# Single layers compared by minimum direct gap and effective hole mass

The values in the following table, the minimum direct gap and effective hole mass of 12 single layers, were obtained from r2SCAN+rVV10 calculations in VASP 6.6.1. All structures had been relaxed with r2SCAN+D3(BJ) before the properties were calculated with a different method.

\begin{tabular}{lrr}
\hline
crystal & minimum direct gap (eV) & hole mass (mₑ) \\
\hline
LuBiS2O & 1.0 & 0.088 \\
BiSb5Te7Se2 & 1.0 & 0.404 \\
Hf2Se3S & 1.1 & 0.206 \\
Mo4Se7S & 1.6 & 0.598 \\
Hf2Sn2Se5S3 & 1.6 & 0.341 \\
GaIn3Te4 & 1.8 & 3.151 \\
WSeS & 1.8 & 0.408 \\
W2SeS3 & 1.9 & 0.405 \\
PtSn2S6 & 2.2 & 0.504 \\
InS & 2.4 & 4.036 \\
MgZnI4 & 2.8 & 0.516 \\
SbPO4 & 5.1 & 1.345 \\
\hline
\end{tabular}

Among these crystals, LuBiS2O has the smallest effective hole mass, 0.088 mₑ, and InS the largest, 4.036 mₑ. On the whole, the minimum direct gap is larger where the effective hole mass is larger, although the rule is not strict. One exception is Mo4Se7S, which has a larger effective hole mass than W2SeS3 (0.598 mₑ against 0.405 mₑ) but a smaller minimum direct gap (1.6 eV against 1.9 eV). Among the crystals, 6 contain selenium. Their effective hole mass averages 0.394 mₑ, while that of the others averages 1.607 mₑ.